### Oxygen vacancies: defect formation energy, outward shift of the neighbours and gap between filled and empty levels

For 11 oxygen vacancies I ran PBEsol calculations in VASP. The table shows the resulting defect formation energy, outward shift of the neighbours and gap between filled and empty levels.

```
crystal    crystal structure                                                     defect  defect formation energy (eV)  mean outward shift of neighbours (Å)  gap between filled and empty levels (eV)
SiO2                  P3_221                                O vacancy, cell of 26 atoms                          1.05                                  −0.3                                     5.524
SiGeN2O                 P2_1                                O vacancy, cell of 29 atoms                          4.36                                  −0.3                                     3.595
MgZnSi2O6                 R3        O vacancy (next to 2 Si and 1 Zn), cell of 39 atoms                          5.53                                  −0.2                                     3.345
CaSeO4                I4_1/a                                O vacancy, cell of 23 atoms                          1.11                                  −0.1                                     2.891
MgH4C4O4                  C2                  O vacancy (site 2 of 2), cell of 25 atoms                          4.96                                  −0.4                                     2.528
MgAlGaO4                Imma  O vacancy (next to 1 Al, 2 Ga and 1 Mg), cell of 27 atoms                          5.71                                  −0.1                                     2.004
SiSn3O8                 Immm        O vacancy (next to 1 Si and 2 Sn), cell of 35 atoms                          3.57                                  −0.1                                     1.531
Y2O3                   P-3m1                  O vacancy (4-fold site), cell of 29 atoms                          0.51                                   0.0                                     0.969
Ba3Mn2O8                R-3m                  O vacancy (5-fold site), cell of 25 atoms                          3.91                                   0.9                                     0.279
Li3VCo2O6               C2/m   O vacancy (next to 1 Co, 3 Li and 2 V), cell of 23 atoms                          4.37                                   0.0                                     0.024
BaPbO3                  Imma                  O vacancy (4-fold site), cell of 29 atoms                          1.63                                   0.0                                     0.000
```

The gap between filled and empty levels ranges from 0.000 eV for the O vacancy in BaPbO3 up to 5.524 eV for the O vacancy in SiO2. I see a tendency for a larger gap between filled and empty levels to come with a smaller outward shift of the neighbours, with a few entries that don't follow it. I'd point to the O vacancy in MgZnSi2O6 and the O vacancy in MgH4C4O4 as one exception. The gap between filled and empty levels is 3.345 eV for the O vacancy in MgZnSi2O6 and 2.528 eV for the O vacancy in MgH4C4O4, while the outward shift of the neighbours is −0.2 Å for the O vacancy in MgZnSi2O6 and −0.4 Å for the O vacancy in MgH4C4O4, so the outward shift of the neighbours of the O vacancy in MgZnSi2O6 is larger despite its larger gap between filled and empty levels. The O vacancy in Ba3Mn2O8 and the O vacancy in BaPbO3 break the trend as well. The O vacancy in Ba3Mn2O8 has the larger gap between filled and empty levels of the two (0.279 eV vs. 0.000 eV), but its outward shift of the neighbours of 0.9 Å is larger than the 0.0 Å I get for the O vacancy in BaPbO3. The mean gap between filled and empty levels is 3.499 eV among the 4 crystals that contain silicon, against 1.242 eV among those that don't. The defects are neutral, and their energies refer to atoms exchanged with the pure elements.